### Table of density of states near the Fermi level, volume per atom and Young's modulus for elemental crystals

The table holds calculated density of states near the Fermi level, volume per atom and Young's modulus. It covers 9 elemental crystals. The calculations used PBEsol in Quantum ESPRESSO 7.5.

```json
[
  {"crystal": "Pt", "structure": "P6_3/mmc", "DOS within 0.2 eV of the Fermi level (states/eV per atom)": 1.7, "volume per atom (Å³)": 15.01, "Young's modulus (GPa)": 185.00},
  {"crystal": "Rh", "structure": "R-3m", "DOS within 0.2 eV of the Fermi level (states/eV per atom)": 1.5, "volume per atom (Å³)": 13.57, "Young's modulus (GPa)": 360.53},
  {"crystal": "Cs", "structure": "bcc", "DOS within 0.2 eV of the Fermi level (states/eV per atom)": 1.3, "volume per atom (Å³)": 108.50, "Young's modulus (GPa)": 1.87},
  {"crystal": "Co", "structure": "Fd-3m", "DOS within 0.2 eV of the Fermi level (states/eV per atom)": 1.2, "volume per atom (Å³)": 10.98, "Young's modulus (GPa)": 242.55},
  {"crystal": "Rb", "structure": "I4/mmm", "DOS within 0.2 eV of the Fermi level (states/eV per atom)": 0.9, "volume per atom (Å³)": 86.18, "Young's modulus (GPa)": 2.59},
  {"crystal": "Li", "structure": "R-3m", "DOS within 0.2 eV of the Fermi level (states/eV per atom)": 0.5, "volume per atom (Å³)": 20.25, "Young's modulus (GPa)": 14.56},
  {"crystal": "Ge", "structure": "Pm-3m", "DOS within 0.2 eV of the Fermi level (states/eV per atom)": 0.5, "volume per atom (Å³)": 18.99, "Young's modulus (GPa)": 65.87},
  {"crystal": "As", "structure": "Pm-3m", "DOS within 0.2 eV of the Fermi level (states/eV per atom)": 0.4, "volume per atom (Å³)": 19.50, "Young's modulus (GPa)": 107.19},
  {"crystal": "Pb", "structure": "diamond", "DOS within 0.2 eV of the Fermi level (states/eV per atom)": 0.3, "volume per atom (Å³)": 41.05, "Young's modulus (GPa)": 24.41}
]
```

The Young's modulus and the volume per atom tend to move in opposite directions. A higher Young's modulus usually comes with a smaller volume per atom. Not every pair fits. For Rh the Young's modulus is 360.53 GPa and the volume per atom is 13.57 Å³. For Co they are 242.55 GPa and 10.98 Å³. The volume per atom of Rh is larger, although its Young's modulus is higher. The highest Young's modulus belongs to Rh, at 360.53 GPa. The lowest Young's modulus belongs to Cs, at 1.87 GPa.